We take 9 crystals of space group Pmmm and compare their volume per atom, formation energy and density, calculated with HSE06 using the unnamed code.

| crystal | volume per atom (Å³) | formation energy (eV/atom) | density (g/cm³) |
|---|---|---|---|
| Co2Cu2AgAuSn2 | 14.9 | 0.280 | 11.003 |
| TiTa3C4 | 10.8 | -0.853 | 12.309 |
| Ni2CuSn | 13.1 | -0.107 | 9.523 |
| Al5Ir | 15.0 | -0.369 | 6.021 |
| Pb2TeS | 30.6 | -0.477 | 7.787 |
| InNiCuPd | 14.3 | -0.304 | 9.986 |
| Pb2TeSe | 32.0 | -0.522 | 8.056 |
| Hf3TiN4 | 11.1 | -1.760 | 11.978 |
| Al4CoNi2Ir | 12.1 | -0.747 | 8.184 |

The largest volume per atom belongs to Pb2TeSe, at 32.0 Å³, and the smallest volume per atom to TiTa3C4, at 10.8 Å³. Crystals with a higher density tend to have a smaller volume per atom, though not in every case.

Co2Cu2AgAuSn2 breaks this: its density is higher than that of Al4CoNi2Ir, 11.003 g/cm³ against 8.184 g/cm³, yet its volume per atom is larger, 14.9 Å³ against 12.1 Å³. Take the ratio that defines density, mean atomic mass over volume per atom. Co2Cu2AgAuSn2 has the larger volume, but its mean atomic mass is 98.40 u, against 59.56 u for Al4CoNi2Ir. That is why Co2Cu2AgAuSn2 comes out as the denser crystal.